**Films with (010) faces and their minimum direct gap and electron affinity**

We calculated the minimum direct gap and electron affinity of 19 films with (010) faces with PBE. The runs were done in GPAW. The table shows the results.

```
crystal	crystal structure	film	minimum direct gap (eV)	electron affinity (eV)
ZnCdO2(010)	Pmc2_1	12.1 Å	0.48	5.04
ZrGeO4(010)	Cmmm	16.9 Å	0.95	6.19
MgGeN2(010)	Pna2_1	10.0 Å	2.11	3.40
BaCa2F6(010)	Immm	5.8 Å	5.15	1.99
Al2GaAsP2(010)	Imm2	17.6 Å	1.65	4.30
LiBC5(010)	Amm2	11.5 Å	1.13	4.96
CsPbBr3(010)	Pnma	4.7 Å	3.73	2.61
Ga2S3(010)	Cc	6.6 Å	2.04	4.14
GaIn2Sb3(010)	Imm2	13.8 Å	0.26	4.19
Ca4LiGaAs4(010)	Cm	8.5 Å	0.47	3.35
TaNbO5(010)	P2_1/m	7.7 Å	2.98	4.05
AlGa2As2P(010)	Imm2	6.0 Å	0.75	4.76
Zn4Te2SeS(010)	Cm	6.3 Å	1.91	3.61
GeSnS2(010)	Cm	5.9 Å	1.11	3.99
MgSiP2(010)	Pna2_1	4.0 Å	1.70	4.23
Sc2TiSiO7(010)	Cm	4.4 Å	3.20	2.15
MgZn2O3(010)	Cmc2_1	17.0 Å	1.58	4.74
KYC4(010)	C2/m	5.8 Å	2.42	3.12
Ba2LaNbO6(010)	C2/m	6.1 Å	2.33	2.35
```

The minimum direct gap and the electron affinity tend to move in opposite directions. A larger minimum direct gap mostly goes with a smaller electron affinity. The tendency does not hold for Al2GaAsP2(010) and Ca4LiGaAs4(010). The minimum direct gap of Al2GaAsP2(010) is larger (1.65 eV, against 0.47 eV for Ca4LiGaAs4(010)). Its electron affinity is larger (4.30 eV, against 3.35 eV). The mean minimum direct gap is 1.03 eV for the crystals that contain gallium. There are 5 of them. The mean for all other crystals is 2.20 eV.